Computed distance to the site's neighbours and change in volume per atom for point defects in crystals that contain cadmium

I calculated the distance to the site's neighbours and change in volume per atom of 10 point defects in crystals that contain cadmium with MACE-MPA-0, running MACE, and set out the values in the table below.

| crystal | crystal structure | defect | mean distance to neighbours (Å) | change in volume (%) |
|---|---|---|---|---|
| CdCuAgSiTe4 | I-4 | 20% Pb | 3.105 | 3.1 |
| CdAg2SnSeS3 | Cm | Mg-doped, cell of 32 atoms | 2.520 | -0.2 |
| TiCdNi | P-62m | 16.7% Au | 2.862 | 2.8 |
| Zn2Cd2SeS3 | R3m | Mg-doped, cell of 48 atoms | 2.454 | -0.6 |
| CdAs2 | I4_122 | Re-doped, cell of 24 atoms | 2.464 | -3.7 |
| Cd6Te2Se3S | P3m1 | 16.7% Ga | 2.660 | -1.1 |
| CdS | I-4m2 | 25% Mn, +2% biaxial strain in the (001) plane | 2.440 | -3.6 |
| Cd2Co3Cu3N2 | P-4m2 | 8.33% Mn | 1.906 | 0.2 |
| Zn3Cd2Te2S3 | R3m | 25% In | 2.840 | 0.8 |
| CdSnSb2 | R3m | In-doped, cell of 28 atoms | 2.851 | 0.7 |

No crystal in the table exceeds CdCuAgSiTe4 with 20% Pb in change in volume per atom (3.1 %), and none falls below Re-doped CdAs2 (-3.7 %). I find that distance to the site's neighbours and change in volume per atom tend to rise together: where the distance to the site's neighbours is larger, the change in volume per atom is usually larger as well.

I note an exception in Re-doped CdAs2 and Cd2Co3Cu3N2 with 8.33% Mn. Although Re-doped CdAs2 has a larger distance to the site's neighbours (2.464 Å) than Cd2Co3Cu3N2 with 8.33% Mn (1.906 Å), its change in volume per atom of -3.7 % is smaller than the 0.2 % found for Cd2Co3Cu3N2 with 8.33% Mn. With a distance to the site's neighbours of 2.454 Å, Mg-doped Zn2Cd2SeS3 is very close to Re-doped CdAs2 at 2.464 Å. The change in volume per atom, on the other hand, is -0.6 % for Mg-doped Zn2Cd2SeS3 and -3.7 % for Re-doped CdAs2.